### Point defects in crystals that contain germanium: density of states near the Fermi level, distance to the site's neighbours and change in volume per atom

We calculated density of states near the Fermi level, distance to the site's neighbours and change in volume per atom for 6 point defects in crystals that contain germanium with MS2, running GPAW 26.7.0. The values follow.

```
crystal    crystal structure  defect  DOS within 0.4 eV of the Fermi level (states/eV per atom)  mean distance to neighbours (Å)  change in volume (%)
BaHfGe2Cl                 Cc  25% Sn                                                       0.42                            2.833                   4.0
TiGe2                   Fddd  25% Ta                                                       0.31                            2.776                   0.2
GeSn             zinc blende  25% In                                                       0.31                            2.622                  −0.3
NiPdSiGe                Pmm2  25% Sn                                                       0.28                            2.688                   3.2
Si2GeC                  P3m1  25% Ga                                                       0.16                            2.399                   0.0
Si2GeSn                 P3m1  25% In                                                       0.14                            2.748                   4.5
```

As a rule, though not in every case, the crystals with a larger change in volume per atom also have a larger distance to the site's neighbours. The tendency fails for NiPdSiGe with 25% Sn and TiGe2 with 25% Ta: change in volume per atom 3.2 % against 0.2 %, distance to the site's neighbours 2.688 Å against 2.776 Å. The crystal with the larger change in volume per atom, NiPdSiGe with 25% Sn, has the smaller distance to the site's neighbours.